### Band gap, density and Young's modulus for crystals that contain arsenic

This table gives the band gap, density and Young's modulus of 7 crystals that contain arsenic. Every value was computed with PBEsol using VASP.

| crystal | structure | band gap (eV) | density (g/cm³) | Young's modulus (GPa) |
|---|---|---|---|---|
| TaAs | WC type | 0.000 | 12.452 | 285.5 |
| In2AsP | Pmm2 | 0.000 | 5.202 | 74.3 |
| CoAs | wurtzite | 0.000 | 7.797 | 96.6 |
| Ta2AsP | Pc | 0.000 | 11.939 | 294.5 |
| Al2InSb2As | Cm | 0.527 | 4.711 | 72.1 |
| LaAs | zinc blende | 1.328 | 4.678 | 7.1 |
| BaCa2AsP | P4mm | 1.634 | 3.042 | 24.4 |

At 294.5 GPa, the Young's modulus of Ta2AsP is the highest listed. LaAs sits at the other end with 7.1 GPa. In general, a higher Young's modulus goes with a higher density in this table. Consider Ta2AsP and TaAs. Although the Young's modulus of Ta2AsP is higher (294.5 GPa against 285.5 GPa), its density is lower: 11.939 g/cm³ against 12.452 g/cm³.